Listed here are 10 crystals of three elements with their elastic constant C13 and density, each obtained from a PBEsol calculation in VASP 6.6.1.

```
crystal   structure  C13 (GPa)  density (g/cm³)
Na3AsS3         R3c      15.93            2.635
K2AgBr3       P-3m1      18.77            3.920
MgSnAs2       I-42d      42.63            4.410
AgNO3           R3c      22.47            4.441
CuAgCl2      P4/mmm      55.06            5.527
GaIn4As5        I-4      45.35            5.549
CdSnSb2       I-42d      34.98            5.748
BeHgS2        P-4m2      64.54            5.943
ZnSnN2         P3m1      81.72            6.510
Ti2InN3       P-3m1     146.75            6.716
```

Crystals with a higher elastic constant C13 mostly have a higher density as well, though not in every case. The trend does not hold for CuAgCl2 and CdSnSb2. Although CuAgCl2 has the higher elastic constant C13 (55.06 GPa against 34.98 GPa), its density is lower: 5.527 g/cm³ against 5.748 g/cm³.